**Maximum atomic spin moment, ionisation energy and electron affinity in films that contain copper, calculated values**

Calculated data: maximum atomic spin moment, ionisation energy and electron affinity of 6 films that contain copper. Method: PBEsol. Program: VASP.

```
crystal           crystal structure                    film  max. spin moment of an atom (μB)  ionisation energy (eV)  electron affinity (eV)
Ba2CuP2O8(001)                    –  13 Å, O at the surface                             0.596                     5.0                   4.587
MgZn2CuO4(110)                    –  8 Å, Mg at the surface                             0.537                     4.5                   4.013
Rb2CuBr2Cl2(001)               Cmce                  10.7 Å                             0.465                     5.8                   5.549
V2CuO6(100)                     P-1                  13.8 Å                             0.536                     6.8                   6.310
KMnCuS2(100)                  I-4m2                   3.9 Å                             4.082                     3.2                   3.048
Zn2CuGeO4(110)                    –  8 Å, Ge at the surface                             0.525                     5.2                   4.850
```

A larger maximum atomic spin moment mostly goes with a smaller electron affinity in this table. Compare Ba2CuP2O8(001) with MgZn2CuO4(110). Ba2CuP2O8(001) has the larger maximum atomic spin moment (0.596 μB against 0.537 μB), but its electron affinity is larger (4.587 eV against 4.013 eV). The maximum atomic spin moment is almost equal for MgZn2CuO4(110) (0.537 μB) and V2CuO6(100) (0.536 μB). The electron affinity is not: 4.013 eV against 6.310 eV. Maximum atomic spin moment ranges from 0.465 μB for Rb2CuBr2Cl2(001) to 4.082 μB for KMnCuS2(100).